We report the volume per atom, bulk modulus and shear modulus of 11 crystals of three elements. All values were obtained from PBEsol calculations performed with VASP.

| crystal | structure | volume per atom (Å³) | bulk modulus (GPa) | shear modulus (GPa) |
|---|---|---|---|---|
| TaTlPt | half-Heusler | 20.27 | 172.92 | 57.9 |
| FeCo2Pt | Pmmm | 11.91 | 234.79 | 101.4 |
| Rb3KH4 | Pm-3m | 25.11 | 13.01 | 9.5 |
| MgCdSe2 | Pmc2_1 | 27.17 | 49.93 | 14.6 |
| HfRhAs | half-Heusler | 18.05 | 169.48 | 61.4 |
| AlRh2W | P4/mmm | 13.77 | 263.16 | 149.0 |
| CdAsP | I2_12_12_1 | 23.13 | 49.31 | 23.7 |
| Y2SeS | P4/mmm | 21.71 | 94.78 | 40.2 |
| TaNb3B4 | Pm-3m | 11.94 | 254.57 | 167.3 |
| Zn4InAs3 | P4/mmm | 20.24 | 43.08 | 13.0 |
| Cu3SbTe4 | I-42m | 27.22 | 57.30 | 18.2 |

A higher shear modulus is, for the most part, accompanied by a smaller volume per atom. A counterexample is given by CdAsP and Zn4InAs3. With a shear modulus of 23.7 GPa, CdAsP exceeds Zn4InAs3 (13.0 GPa) in this respect, but its volume per atom, 23.13 Å³, is larger than the 20.24 Å³ found for Zn4InAs3. The volume per atom ranges from 11.91 Å³ for FeCo2Pt to 27.22 Å³ for Cu3SbTe4.